**Basal-plane lattice thermal conductivity at 300 K, lattice parameter a and minimum optical phonon frequency for crystals with the wurtzite structure**

Using UPET with PET-OMat-S+D3(BJ), we calculated the basal-plane lattice thermal conductivity at 300 K, lattice parameter a and minimum optical phonon frequency of 7 crystals with the wurtzite structure, and the results are collected in the table.

```json
[
  {"crystal": "SiC", "basal-plane lattice thermal conductivity at 300 K (W/(m K))": 564.5, "a (Å)": 3.070, "min. optical phonon at Γ (cm⁻¹)": 258.86},
  {"crystal": "AlN", "basal-plane lattice thermal conductivity at 300 K (W/(m K))": 329.3, "a (Å)": 3.109, "min. optical phonon at Γ (cm⁻¹)": 229.49},
  {"crystal": "BP", "basal-plane lattice thermal conductivity at 300 K (W/(m K))": 443.6, "a (Å)": 3.171, "min. optical phonon at Γ (cm⁻¹)": 209.71},
  {"crystal": "ZnO", "basal-plane lattice thermal conductivity at 300 K (W/(m K))": 43.4, "a (Å)": 3.262, "min. optical phonon at Γ (cm⁻¹)": 96.15},
  {"crystal": "GaP", "basal-plane lattice thermal conductivity at 300 K (W/(m K))": 111.8, "a (Å)": 3.838, "min. optical phonon at Γ (cm⁻¹)": 67.06},
  {"crystal": "GaAs", "basal-plane lattice thermal conductivity at 300 K (W/(m K))": 32.4, "a (Å)": 4.007, "min. optical phonon at Γ (cm⁻¹)": 49.33},
  {"crystal": "CdS", "basal-plane lattice thermal conductivity at 300 K (W/(m K))": 12.2, "a (Å)": 4.153, "min. optical phonon at Γ (cm⁻¹)": 40.42}
]
```

Ordering the table by lattice parameter a gives precisely the reverse of the sequence by minimum optical phonon frequency.